Results for point defects in crystals that contain germanium: defect formation energy, density of states near the Fermi level and maximum shift of a host atom

The following table summarises the defect formation energy, density of states near the Fermi level and maximum shift of a host atom obtained so far for 9 point defects in crystals that contain germanium. Every value comes from a calculation with PBE, run in the unnamed code.

| crystal | crystal structure | defect | defect formation energy (eV) | DOS within 0.4 eV of the Fermi level (states/eV per atom) | max. shift of a host atom (Å) |
|---|---|---|---|---|---|
| Si3Ge3Sn2 | Pm | Si interstitial, cell of 33 atoms | 2.2 | 0.1 | 0.8 |
| Ni3IrSi2Ge2 | I4mm | Ir-on-Ni antisite (next to 4 Ge and 2 Si), cell of 32 atoms | 0.1 | 0.3 | 0.2 |
| PdPtSiGe | Pmc2_1 | Pt-on-Pd antisite, cell of 32 atoms | −0.2 | 0.3 | 0.0 |
| Pt8Si5Ge3 | Pm | Pt vacancy (site 1 of 6), cell of 31 atoms | 1.6 | 0.3 | 0.3 |
| Pd3PtSiGe3 | Pm | Ge interstitial, cell of 33 atoms | 3.1 | 0.3 | 2.1 |
| GeSn | P2_1/m | Ge vacancy (next to 1 Ge and 3 Sn), cell of 23 atoms | 1.7 | 0.3 | 0.4 |
| Ni4Si3Ge | Pm | C interstitial, cell of 33 atoms | 2.9 | 0.3 | 0.2 |
| Co3PtSi3Ge | R3 | Co-on-Pt antisite, cell of 32 atoms | −0.7 | 0.4 | 0.1 |
| La4InGe4Sn | P4/m | Ge vacancy, cell of 29 atoms | 1.4 | 0.5 | 0.1 |

The table suggests that a larger maximum shift of a host atom goes, more often than not, with a higher defect formation energy. The comparison between the Ge vacancy in GeSn and the C interstitial in Ni4Si3Ge runs the other way. Although the maximum shift of a host atom of the Ge vacancy in GeSn is larger, at 0.4 Å against 0.2 Å, its defect formation energy is lower, at 1.7 eV against 2.9 eV.

The defects are taken to be neutral, and the energies quoted assume that atoms are exchanged with the pure elements.